**Distance to the site's neighbours and maximum atomic spin moment of point defects in crystals that contain gold**

The following table covers 7 point defects in crystals that contain gold and gives their distance to the site's neighbours and maximum atomic spin moment as calculated with HSE06 in the unnamed code.

```
crystal,crystal structure,defect,mean distance to neighbours (Å),max. spin moment of an atom (μB)
AuPO4,C2/c,"Pt-doped, cell of 36 atoms",1.9501,0.5
AuO,P2_1/c,"N-doped, cell of 32 atoms",1.9613,0.7
BaAu2SnS4,C222_1,"V-doped, cell of 32 atoms",2.2393,1.0
CuAu,P4/mmm,"Co-doped, cell of 32 atoms",2.7704,2.5
AuSn,NiAs type,"Cr-doped, cell of 32 atoms",2.8474,4.0
Au5Sn,R32,"Fe-doped, cell of 24 atoms",2.9216,3.6
Ta3Au,Pm-3n,"V-doped, cell of 32 atoms",3.0107,1.9
```

The distance to the site's neighbours and the maximum atomic spin moment mostly increase together across the table. One exception is V-doped Ta3Au compared with Cr-doped AuSn. Its distance to the site's neighbours is larger (3.0107 Å against 2.8474 Å), while its maximum atomic spin moment is smaller (1.9 μB against 4.0 μB). Cr-doped AuSn has the largest maximum atomic spin moment in the table, at 4.0 μB, and Pt-doped AuPO4 the smallest, at 0.5 μB. Crystals that contain tin, 3 in all, average 2.9 μB in maximum atomic spin moment, against 1.4 μB for the remainder.